Computed work function and density of states near the Fermi level of films that contain tungsten

Calculated values of the work function and density of states near the Fermi level are reported for 15 films that contain tungsten. All calculations were performed with the unnamed code at the r2SCAN+SOC level. The crystal structures were not relaxed in these calculations but taken from a prior relaxation with PBE.

```
crystal         crystal structure                   film  work function (eV)  DOS within 0.2 eV of the Fermi level (states/eV per atom)
Tl2WCl6(111)                Fm-3m                 11.6 Å                4.65                                                      1.085
W5Mo(010)                    Cmmm                  4.5 Å                4.66                                                      0.896
VWMoSi6(100)                 Fmm2                  6.8 Å                4.22                                                      0.831
W2Mo5(001)                   C2/m                 10.5 Å                3.80                                                      0.813
Nb3W4Mo11(100)                  –  8 Å, W at the surface                4.19                                                      0.726
Ti3WCN(010)                  Imm2                  4.3 Å                3.51                                                      0.709
TaW2N3(11-20)               P-6m2                  4.4 Å                4.19                                                      0.636
CoWP(001)                    Pnma                 13.5 Å                4.37                                                      0.624
WMoSi2Ge2(010)               Amm2                  4.6 Å                4.50                                                      0.599
TiAl4W(010)                  Amm2                  9.6 Å                4.35                                                      0.595
TaWSi2GeC(100)                  –  8 Å, C at the surface                4.57                                                      0.477
ZrWSi2(010)                Pmc2_1                  5.0 Å                4.06                                                      0.412
VW2N3(010)                   Amm2                  7.1 Å                4.56                                                      0.407
Ti3WC4(11-20)                R-3m                  7.7 Å                4.04                                                      0.337
WSi3C4(11-20)                P3m1                  7.8 Å                4.83                                                      0.220
```

The work functions range from 3.51 eV for Ti3WCN(010) to 4.83 eV for WSi3C4(11-20). A clear connection between density of states near the Fermi level and work function cannot be established from these data. The 3 crystals that contain titanium show a mean work function of 3.97 eV, compared with 4.38 eV for the remaining ones.